For 11 crystals that contain strontium, the table gives the elastic constant C12, density and elastic constant C33 as calculated with PET-OMat-S using UPET.

| crystal | structure | C12 (GPa) | density (g/cm³) | C33 (GPa) |
|---|---|---|---|---|
| SrAlGaS4 | P4/nbm | 20.3 | 3.051 | 104.60 |
| SrMnPb2 | I4/mmm | 21.9 | 7.480 | 30.27 |
| SrMgGe | P-6m2 | 26.0 | 3.580 | 28.15 |
| Sr2Zn5Cd5 | P-6m2 | 32.0 | 6.476 | 73.46 |
| SrSi2Sn2 | P-3m1 | 47.6 | 4.670 | 65.04 |
| SrHfZn6Ge3 | P-6 | 53.8 | 7.167 | 115.44 |
| SrAg4SbP | R3m | 56.0 | 7.204 | 80.74 |
| Sr2MnSnO6 | P4/mmm | 71.4 | 5.744 | 274.73 |
| Sr2ZrTaO6 | P4/mmm | 79.1 | 6.449 | 329.52 |
| SrGaCO2 | P4/mmm | 79.4 | 4.985 | 232.75 |
| Sr2GaAsN4 | P4mm | 138.0 | 5.360 | 185.75 |

The elastic constant C12 and the density vary here without a clear connection. SrMnPb2 has the highest density in the table (7.480 g/cm³). The lowest belongs to SrAlGaS4 (3.051 g/cm³).